Results for point defects in crystals that contain germanium: maximum gap near the Fermi level and maximum atomic spin moment

Calculated maximum gap near the Fermi level and maximum atomic spin moment for 6 point defects in crystals that contain germanium are tabulated here. Method: rev-vdW-DF2, program: VASP. These calculations use structures previously relaxed with PBEsol.

```
crystal     crystal structure                                      defect  max. gap near the Fermi level (eV)  max. spin moment of an atom (μB)
SiGe3O8                  C2/m                  Bi-doped, cell of 36 atoms                                 0.9                              0.20
Sc2Ge2O7                 C2/m                  Bi-doped, cell of 33 atoms                                 2.4                              0.20
ZrHfGeSnO8                I-4            H interstitial, cell of 25 atoms                                 1.1                              0.29
GeSn3O8                  Cmmm  Sn vacancy (site 2 of 2), cell of 23 atoms                                 1.3                              0.47
Ge3N4                   I-43d                Ge vacancy, cell of 27 atoms                                 1.0                              0.47
Si3Ge3N8                   Pm  Si vacancy (site 3 of 3), cell of 27 atoms                                 2.2                              0.62
```

Knowing the maximum atomic spin moment of a crystal here says little about its maximum gap near the Fermi level.